## Computed minimum optical phonon frequency, bulk modulus and transverse speed of sound of crystals of space group I4mm that contain oxygen

The table lists 9 crystals of space group I4mm that contain oxygen with their minimum optical phonon frequency, bulk modulus and transverse speed of sound. All values were calculated with SevenNet-l3i5 in SevenNet 0.13.0.

| crystal | min. optical phonon at Γ (cm⁻¹) | bulk modulus (GPa) | transverse speed of sound (km/s) |
|---|---|---|---|
| CaLaAlO4 | 122 | 154.4 | 3.776 |
| LaAlPbO4 | 46 | 139.2 | 2.455 |
| NaLaTiO4 | 63 | 135.2 | 3.364 |
| Sr3ZrRuO7 | 43 | 133.9 | 3.481 |
| LaTiAgO4 | 51 | 132.4 | 2.388 |
| BaSrIrO4 | 59 | 112.7 | 2.571 |
| Sr3FeWO7 | 60 | 111.7 | 3.059 |
| SnPbTeO2 | 29 | 43.6 | 1.412 |
| ZnSn2PbO4 | 31 | 36.2 | 1.509 |

As a rule, a higher transverse speed of sound comes with a higher minimum optical phonon frequency. The trend is clear but not strict. Against the trend, the minimum optical phonon frequency of Sr3ZrRuO7 is lower than that of BaSrIrO4, at 43 cm⁻¹ against 59 cm⁻¹. This holds although the transverse speed of sound of Sr3ZrRuO7 is higher, at 3.481 km/s against 2.571 km/s. Split the table by whether the crystals contain lead. The 3 that do have a mean minimum optical phonon frequency of 35 cm⁻¹. The others average 66 cm⁻¹.